**Ionisation energy, electron affinity and minimum direct gap for films that contain oxygen**

Listed are 9 films that contain oxygen with their ionisation energy, electron affinity and minimum direct gap, all computed at the optB88-vdW level in SIESTA. Before these calculations, each structure was relaxed with r2SCAN.

```
crystal,crystal structure,film,ionisation energy (eV),electron affinity (eV),minimum direct gap (eV)
LaZnSbO(100),P4/nmm,6.3 Å,2.819,2.5,0.42
TaInO4(001),P2/c,7.8 Å,6.609,4.1,2.55
Sr2TiSnO6(100),P4/mbm,8.5 Å,6.117,3.9,2.22
MgZnO2(010),Pmc2_1,11.2 Å,5.071,3.2,1.89
TaNO(001),C2/m,12.8 Å,6.159,4.5,1.85
MgHf2O5(001),Cmcm,15.5 Å,5.505,1.6,4.09
Ba2MgSO6(110),Fm-3m,11.0 Å,4.765,3.5,1.24
YClO(100),P4/nmm,3.9 Å,7.381,2.2,5.20
Y2O3(0001),P-3m1,5.8 Å,6.448,2.5,4.19
```

The largest minimum direct gap belongs to YClO(100) (5.20 eV), the smallest minimum direct gap to LaZnSbO(100) (0.42 eV). A higher ionisation energy tends to go with a larger minimum direct gap. The tendency fails for TaNO(001) compared with MgHf2O5(001): ionisation energy 6.159 eV against 5.505 eV, yet minimum direct gap 1.85 eV against 4.09 eV, so its minimum direct gap is smaller despite its higher ionisation energy.